# Table of band gaps for crystals that contain zinc

For 12 crystals that contain zinc, the band gaps were calculated with HSE06, using the unnamed code, and are given below. Structural relaxation had been done beforehand with r2SCAN. No calculation was needed for the mean atomic mass, which followed from the formula.

```
crystal       structure  band gap (eV)  mean atomic mass (u)
Zn2AlCuTe4        I-42m            2.2                    91
ZnTe           wurtzite            2.3                    96
Mg2ZnC3N6          C2/m            4.3                    20
ZnSiN2              R3m            2.1                    30
ScZn2Al2InO8       C2/m            4.5                    34
ZnAlInO4           Imma            3.9                    39
ZnTe          NiAs type            0.0                    96
Zn2AlAgO4         I-42m            1.9                    41
ZnAg2GeTe4          I-4            0.9                   108
HfZnPd6          P4/mmm            0.0                   110
ZnSiO3              R-3            6.0                    28
Zn3TeS2            P3m1            1.3                    65
```

Of the crystals in the table, 4 contain oxygen. Their band gap averaged 4.1 eV, whereas the others averaged 1.6 eV. In most cases, a larger band gap went with a lower mean atomic mass. ZnTe (wurtzite) and Zn2AlAgO4 went against this. With a band gap of 2.3 eV, ZnTe (wurtzite) exceeded Zn2AlAgO4, at 1.9 eV, yet the mean atomic mass of ZnTe (wurtzite) was 96 u and thus higher than the 41 u of Zn2AlAgO4.